We calculated the lattice parameter a, density and band gap of 7 crystals of space group Fm-3m that contain oxygen with PBEsol, using the unnamed code, and collected the results in the table below. The mean atomic mass needs no calculation of this kind, since the formula fixes it. As usual with PBEsol, the calculated band gaps tend to fall below the measured values. One limit to keep in mind: calculations of this kind do not show whether a crystal can be made, and some of these exist only on paper.

```
crystal    a (Å)  density (g/cm³)  band gap (eV)  mean atomic mass (u)
Ba2ZrTiO6   8.14              6.3          2.387                    51
K2TaNbO6    7.97              5.9          1.797                    45
Ba2CeRuO6   8.37              6.9          0.000                    61
Ba2HfTiO6   8.12              7.4          2.487                    60
Ba2ScRuO6   8.08              6.5          0.000                    52
Ba2TiSnO6   8.09              6.7          3.024                    54
Ba2ZrSnO6   8.30              6.8          4.162                    58
```

Looking at the lattice parameter a, Ba2CeRuO6 comes out on top with 8.37 Å, and K2TaNbO6 comes last with 7.97 Å. There is a tendency for a higher mean atomic mass to come with a larger lattice parameter a, with some exceptions. For Ba2TiSnO6 against Ba2ZrTiO6 it works the other way: the higher mean atomic mass belongs to Ba2TiSnO6 (54 u against 51 u), but the lattice parameter a of Ba2TiSnO6 is smaller (8.09 Å against 8.14 Å).